Computed density of states near the Fermi level and work function for sheets that contain selenium

The table lists the density of states near the Fermi level and work function of 9 sheets that contain selenium. All values were calculated with optB86b-vdW in VASP. The crystal structures had been relaxed beforehand with PBE+D3(BJ).

| crystal | form | DOS within 0.2 eV of the Fermi level (states/eV per atom) | work function (eV) |
|---|---|---|---|
| TaSnSe4 | single layer | 0.43 | 5.4 |
| VSbSe4 | single layer | 0.69 | 5.5 |
| HfSnSe4 | 2 layers | 0.22 | 6.0 |
| TiSe2 | 2 layers | 0.28 | 5.5 |
| TiSnSe2S2 | single layer | 0.22 | 6.0 |
| GeSnSe4 | 4 layers | 0.13 | 5.8 |
| NbSe2 | single layer | 0.89 | 5.7 |
| Zr3TaSe8 | 2 layers | 0.31 | 5.2 |
| NiSe | 4 layers | 1.16 | 5.0 |

Averaged over the 4 crystals that contain tin, the work function is 5.8 eV. The other crystals average 5.4 eV. The work function tends to fall as the density of states near the Fermi level rises. The tendency does not hold for NbSe2 and Zr3TaSe8. Although the density of states near the Fermi level of NbSe2 is higher (0.89 states/eV per atom against 0.31 states/eV per atom), its work function is larger (5.7 eV against 5.2 eV).